# Computed electron affinity, band gap and ionisation energy for a set of films that contain iodine

Calculations with r2SCAN in GPAW provided the electron affinity, band gap and ionisation energy of 11 films that contain iodine, which are presented in the following table. Structural relaxation was carried out beforehand with a different method, PBEsol.

| crystal | crystal structure | film | electron affinity (eV) | band gap (eV) | ionisation energy (eV) |
|---|---|---|---|---|---|
| KInI2(010) | – | 12 Å, K at the surface | 1.8 | 1.57 | 3.41 |
| NaInI2(010) | – | 12 Å, Na at the surface | 2.5 | 1.62 | 4.08 |
| InTlI2(010) | – | 12 Å, Tl at the surface | 2.6 | 1.52 | 4.16 |
| InI(010) | – | 12 Å, In at the surface | 3.1 | 1.54 | 4.64 |
| CsI(110) | CsCl type | 12.7 Å | 1.0 | 4.21 | 5.17 |
| In2Tl3I5(110) | – | 15 Å, In at the surface | 4.0 | 1.21 | 5.19 |
| Sr2MgH5I(10-10) | – | 9 Å, I at the surface | 2.9 | 2.59 | 5.45 |
| TlI(110) | – | 15 Å, Tl at the surface | 3.7 | 1.84 | 5.56 |
| Sn2IF3(110) | Cmcm | 8.1 Å | 2.6 | 3.14 | 5.69 |
| NaI(110) | rock salt | 11.3 Å | 1.9 | 3.93 | 5.80 |
| BaI2(001) | Pnma | 5.3 Å | 2.4 | 4.65 | 7.10 |

The data suggest a general tendency: where the ionisation energy is higher, the band gap is usually larger too. One departure from the trend concerns In2Tl3I5(110) and NaInI2(010). With 5.19 eV against 4.08 eV, In2Tl3I5(110) has the higher ionisation energy, but its band gap (1.21 eV) is smaller than that of NaInI2(010) (1.62 eV). Crystals that contain indium, 5 in number, show a mean ionisation energy of 4.30 eV, while the others show 5.79 eV. The ionisation energy ranges from 3.41 eV for KInI2(010) to 7.10 eV for BaI2(001). A comparison of CsI(110) and In2Tl3I5(110) shows that a nearly equal ionisation energy (5.17 eV, 5.19 eV) can go with a clearly different band gap (4.21 eV, 1.21 eV).